Point defects in crystals that contain sulfur: gap between filled and empty levels and maximum atomic spin moment

The table below lists the gap between filled and empty levels and maximum atomic spin moment of 8 point defects in crystals that contain sulfur. All values were calculated with PBE+D3(BJ) in SIESTA.

```
crystal   crystal structure                                                                  defect  gap between filled and empty levels (eV)  max. spin moment of an atom (μB)
GaInS2               P6_3mc  In vacancy, +1.5% biaxial strain in the (0001) plane, cell of 31 atoms                                     0.000                              0.23
ZnSnS2                    –                                                         11.1% In, sheet                                     0.112                              0.28
BiSBr                  Pnma                                              Sn-doped, cell of 24 atoms                                     0.120                              0.30
Al2SeS                P-6m2                                                                 12.5% P                                     0.000                              0.31
Sb2SeSI2             Pmn2_1                                              Si-doped, cell of 24 atoms                                     0.504                              0.42
CsHSO4               P2_1/c                                               N-doped, cell of 28 atoms                                     1.016                              0.68
SnS2                 P6_3mc                                               N-doped, cell of 24 atoms                                     0.258                              0.79
HgS                  P3_221                                               N-doped, cell of 24 atoms                                     0.613                              0.83
```

- As a general tendency, the gap between filled and empty levels is larger where the maximum atomic spin moment is larger.
- The trend is not followed by Al2SeS with 12.5% P and ZnSnS2 with 11.1% In. The maximum atomic spin moment of Al2SeS with 12.5% P is larger (0.31 μB, against 0.28 μB for ZnSnS2 with 11.1% In), while the gap between filled and empty levels of Al2SeS with 12.5% P, at 0.000 eV, is smaller than the 0.112 eV of ZnSnS2 with 11.1% In.
- The largest maximum atomic spin moment belongs to N-doped HgS (0.83 μB), and the smallest to the In vacancy in GaInS2 (0.23 μB).